This table gives calculated values of the minimum direct gap, ionisation energy and electron affinity for 9 films that contain tellurium. All values come from LDA calculations run in VASP 6.6.1. Before these calculations, the structures had been relaxed with another method, r2SCAN.

| crystal | crystal structure | film | minimum direct gap (eV) | ionisation energy (eV) | electron affinity (eV) |
|---|---|---|---|---|---|
| CdHgTeSe(11-20) | P3m1 | 9.1 Å | 0.930 | 5.651 | 4.72 |
| CdPb4Te4S(11-20) | R3m | 8.8 Å | 1.098 | 5.013 | 4.07 |
| Sc2GeTe4(100) | I-4m2 | 5.8 Å | 1.151 | 5.241 | 4.50 |
| Pb2TeS(11-20) | R-3m | 8.7 Å | 1.187 | 4.884 | 3.83 |
| MgHgTe2(11-20) | R3m | 9.2 Å | 1.225 | 5.568 | 4.34 |
| BeCd4Te3Se2(010) | Cm | 8.7 Å | 1.466 | 5.726 | 4.26 |
| CdTe(11-20) | wurtzite | 9.2 Å | 1.502 | 5.623 | 4.12 |
| Zn2TeS(11-20) | R3m | 4.0 Å | 2.550 | 5.959 | 3.41 |
| Rb2TeCl6(111) | Fm-3m | 6.1 Å | 2.885 | 6.346 | 3.73 |

In most cases, the crystals whose ionisation energy is higher are also those whose minimum direct gap is larger. CdHgTeSe(11-20) and Pb2TeS(11-20) go against this tendency. The ionisation energy is 5.651 eV for CdHgTeSe(11-20) and 4.884 eV for Pb2TeS(11-20), so it is higher for CdHgTeSe(11-20), but the minimum direct gap of CdHgTeSe(11-20) is smaller: 0.930 eV compared with 1.187 eV. With 2.885 eV, the minimum direct gap of Rb2TeCl6(111) is the largest in this table. The minimum direct gap of CdHgTeSe(11-20), 0.930 eV, is the smallest.